Table of effective electron mass and density for crystals that contain carbon

The table holds calculated effective electron mass and density. It covers 12 crystals that contain carbon. The calculations used rVV10 in the unnamed code.

<table>
<tr><th>crystal</th><th>structure</th><th>electron mass (mₑ)</th><th>density (g/cm³)</th></tr>
<tr><td>FeC5O5</td><td>C2/c</td><td>4.6</td><td>1.95</td></tr>
<tr><td>H2C4NO</td><td>P2_1/c</td><td>2.8</td><td>1.58</td></tr>
<tr><td>TeH5C9ClO</td><td>P-1</td><td>2.6</td><td>2.38</td></tr>
<tr><td>H2C7S6</td><td>P-1</td><td>2.5</td><td>2.03</td></tr>
<tr><td>H2Se6C7</td><td>P-1</td><td>2.3</td><td>3.58</td></tr>
<tr><td>H4SeCN2</td><td>P-42_1m</td><td>1.8</td><td>1.86</td></tr>
<tr><td>TeH4CN2</td><td>P2_12_12</td><td>1.2</td><td>2.55</td></tr>
<tr><td>PdH12C12N2Cl4</td><td>P-1</td><td>1.0</td><td>2.02</td></tr>
<tr><td>NiH12C12N2Cl4</td><td>P-1</td><td>1.0</td><td>1.83</td></tr>
<tr><td>PtH12C12N2Cl4</td><td>P-1</td><td>0.9</td><td>2.42</td></tr>
<tr><td>HgH4C3I2N</td><td>P-1</td><td>0.8</td><td>4.37</td></tr>
<tr><td>CaH6C2</td><td>P2_1/c</td><td>0.8</td><td>1.41</td></tr>
</table>

There is no clear link between the effective electron mass and the density in these data. Crystals that contain oxygen: 3 entries, mean effective electron mass 3.3 mₑ. All others: mean effective electron mass 1.4 mₑ.